## Values of surface energy and mean nearest-neighbour distance in films that contain nickel

The table below lists the surface energy and mean nearest-neighbour distance of 8 films that contain nickel, all calculated with PET-OMat-S in UPET.

| crystal | crystal structure | film | surface energy (J/m²) | mean nearest-neighbour distance (Å) |
|---|---|---|---|---|
| NiS(11-20) | NiAs type | 6.8 Å | 0.256 | 2.236 |
| NiTe(11-20) | NiAs type | 7.9 Å | 0.478 | 2.550 |
| In2Ni3Sb2(001) | C2/m | 14.9 Å | 0.599 | 2.554 |
| NiRuGe2(110) | P4/mmm | 4.3 Å | 0.781 | 2.539 |
| Co3Ni2Si10(100) | C2/m | 10.9 Å | 1.742 | 2.293 |
| Fe2CoNi(001) | Cmcm | 4.0 Å | 2.008 | 2.372 |
| CoNiCu(100) | Imm2 | 3.7 Å | 2.186 | 2.362 |
| HfCoNiSi2(100) | P4/nmm | 7.4 Å | 2.251 | 2.332 |

The mean nearest-neighbour distance and the surface energy do not appear to be related in any systematic way here.